## A table of crystals of space group Pmm2 with their density of states near the Fermi level and Fermi velocity

The values in the table were not taken from experiment but calculated with r2SCAN in the unnamed code: they gave the density of states near the Fermi level and Fermi velocity of 7 crystals of space group Pmm2. We took the crystal structures as previously relaxed with PBE. Unlike the other columns, the mean atomic mass was not calculated but taken from the chemical formula.

```json
[
  {"crystal": "CoNiSi2", "DOS within 0.2 eV of the Fermi level (states/eV per atom)": 0.2, "mean Fermi velocity (×10⁵ m/s)": 5.2, "mean atomic mass (u)": 43.45},
  {"crystal": "CoNiGe2", "DOS within 0.2 eV of the Fermi level (states/eV per atom)": 0.3, "mean Fermi velocity (×10⁵ m/s)": 4.1, "mean atomic mass (u)": 65.72},
  {"crystal": "CoNiSn2", "DOS within 0.2 eV of the Fermi level (states/eV per atom)": 0.4, "mean Fermi velocity (×10⁵ m/s)": 3.9, "mean atomic mass (u)": 88.76},
  {"crystal": "ScHf2V", "DOS within 0.2 eV of the Fermi level (states/eV per atom)": 0.8, "mean Fermi velocity (×10⁵ m/s)": 2.8, "mean atomic mass (u)": 113.22},
  {"crystal": "CuAuPtRu", "DOS within 0.2 eV of the Fermi level (states/eV per atom)": 0.8, "mean Fermi velocity (×10⁵ m/s)": 3.4, "mean atomic mass (u)": 139.17},
  {"crystal": "ScZr2V", "DOS within 0.2 eV of the Fermi level (states/eV per atom)": 0.9, "mean Fermi velocity (×10⁵ m/s)": 2.8, "mean atomic mass (u)": 69.59},
  {"crystal": "ScTa2V", "DOS within 0.2 eV of the Fermi level (states/eV per atom)": 1.0, "mean Fermi velocity (×10⁵ m/s)": 3.2, "mean atomic mass (u)": 114.45}
]
```

On the whole, the density of states near the Fermi level was lower where the Fermi velocity was higher. This did not hold for ScTa2V and ScHf2V. Although the Fermi velocity was higher for ScTa2V (3.2 ×10⁵ m/s) than for ScHf2V (2.8 ×10⁵ m/s), the density of states near the Fermi level of ScTa2V (1.0 states/eV per atom) was higher than that of ScHf2V (0.8 states/eV per atom). The 3 crystals that contain nickel had a mean Fermi velocity of 4.4 ×10⁵ m/s, against 3.0 ×10⁵ m/s for the rest. Along the series CoNiSi2 5.2 ×10⁵ m/s, CoNiGe2 4.1 ×10⁵ m/s, CoNiSn2 3.9 ×10⁵ m/s, where one element moved down its group, the Fermi velocity dropped steadily.